# Computed net spin moment per atom, density and Fermi velocity for crystals that contain vanadium

This table collects calculated net spin moment per atom, density and Fermi velocity for 7 crystals that contain vanadium, obtained with PBEsol in Quantum ESPRESSO 7.5.

```
crystal	net moment per atom (μB)	density (g/cm³)	mean Fermi velocity (×10⁵ m/s)
VCl2 (fluorite)	1.0	3.57	2.1
VS (rock salt)	0.8	4.96	3.1
NaVO2 (R-3m)	0.5	4.30	0.9
VGaPt2 (Heusler)	0.4	14.56	2.6
ZrVN2 (Imm2)	0.2	6.83	2.0
VPt3 (I4/mmm)	0.1	18.39	3.1
ZrVN2 (P-3m1)	0.0	6.87	3.2
```

Among these crystals, the net spin moment per atom is largest for VCl2 (1.0 μB) and smallest for ZrVN2 (P-3m1) (0.0 μB). As a tendency, the density and the net spin moment per atom move in opposite directions. VS and NaVO2 are one exception to this tendency: VS has the higher density (4.96 g/cm³ against 4.30 g/cm³), yet its net spin moment per atom is larger (0.8 μB against 0.5 μB).